All values in the table were calculated with PBEsol using VASP. They cover the shear modulus, elastic constant C13 and longitudinal speed of sound of 20 crystals that contain oxygen.

```
crystal             shear modulus (GPa)  C13 (GPa)  longitudinal speed of sound (km/s)
BBiO4 (I-4)                        11.8       23.0                                2.76
CaCdO2 (P-4m2)                     15.0       85.0                                4.59
K2NiO2 (I4/mmm)                    16.0       20.1                                4.30
CaWO4 (I4_1/a)                     28.7       45.9                                4.39
ScIn2Cu3O6 (P-3m1)                 39.8      109.0                                5.74
SrPtTeO6 (P312)                    45.9       63.1                                5.03
ZnSnO3 (R32)                       56.5      111.1                                6.04
Mg2Ga3InO8 (R-3m)                  72.3       98.3                                6.97
YAsO4 (I4_1/a)                     73.1       98.4                                6.83
MoO3 (P4/nmm)                      76.7       64.0                                7.23
LuGa2InO6 (P-3m1)                  78.8      143.2                                6.24
Sr2HfPbO6 (P4/mmm)                 80.6       73.9                                5.82
ScTaGe2O8 (I-4m2)                  89.0      142.6                                7.32
Al2GaInO6 (P-3m1)                  94.7      127.3                                7.82
MgNi3O4 (Pm-3m)                    95.5      156.1                                7.35
KLaHf2O6 (P4/mmm)                  97.5      101.3                                6.33
Ba2ZrHfO6 (P4/mmm)                104.1       84.4                                6.45
WO3 (P6/mmm)                      116.3       32.3                                7.31
CO2 (P4_32_12)                    137.8       61.9                                9.90
SO3 (R-3c)                        210.1       90.6                               10.42
```

SO3 marks the upper end of the longitudinal speed of sound range with 10.42 km/s, and BBiO4 the lower end with 2.76 km/s. Across the table, shear modulus and longitudinal speed of sound largely rise together. Sr2HfPbO6 and Mg2Ga3InO8 do not follow this: Sr2HfPbO6 has the higher shear modulus (80.6 GPa against 72.3 GPa), but its longitudinal speed of sound is lower (5.82 km/s against 6.97 km/s).